# The distance to the site's neighbours and change in volume per atom of point defects in crystals that contain zinc

I used VASP 6.6.1 with PBE to calculate the distance to the site's neighbours and change in volume per atom for 15 point defects in crystals that contain zinc. The table gives the values I obtained.

| crystal | crystal structure | defect | mean distance to neighbours (Å) | change in volume (%) |
|---|---|---|---|---|
| Mg5Zn2O7 | I4/mmm | 20% Ga | 2.2221 | 4.4 |
| Mg2ZnCu3 | R-3m | In-doped, cell of 24 atoms | 2.6132 | 2.7 |
| ZnGa2S4 | I-4 | Pb-doped, cell of 35 atoms | 2.6744 | 2.1 |
| LaZnSbO | P4/nmm | N-doped, cell of 32 atoms | 2.3596 | 1.6 |
| ZnS | P6_3mc | Al-doped, cell of 32 atoms | 2.3171 | 1.4 |
| ZnAs | Pbca | 6.25% Ga | 2.6461 | 0.9 |
| ZnGeSb2 | P-4m2 | Hg-doped, cell of 32 atoms | 3.0720 | 0.7 |
| Zn4TeSe3 | P-43m | Li-doped, cell of 32 atoms | 2.5570 | −0.3 |
| MgZn4CdO6 | P3m1 | Al-doped, cell of 36 atoms | 1.8221 | −0.5 |
| Zn2HgSeS2 | P3m1 | 16.7% Al | 2.3926 | −0.5 |
| ZnCdTeSe | P3m1 | 25% Sb | 2.8066 | −0.7 |
| MgZnSe2 | R3m | Li-doped, cell of 28 atoms | 2.5080 | −1.0 |
| Zn2HgSn3P6 | P-4m2 | Ga-doped, cell of 24 atoms | 2.4139 | −2.1 |
| ZnHg2Te2Se | I-4m2 | 25% P | 2.4326 | −6.4 |
| BaZn2 | Imma | La-doped, cell of 24 atoms | 3.7196 | −8.8 |

At the top of the range for distance to the site's neighbours is La-doped BaZn2 with 3.7196 Å, and at the bottom is Al-doped MgZn4CdO6 with 1.8221 Å. For these crystals, knowing the distance to the site's neighbours does not tell me much about the change in volume per atom. Zn2HgSeS2 with 16.7% Al and ZnHg2Te2Se with 25% P have nearly the same distance to the site's neighbours (2.3926 Å and 2.4326 Å), but their changes in volume per atom are clearly different, at −0.5 % and −6.4 %.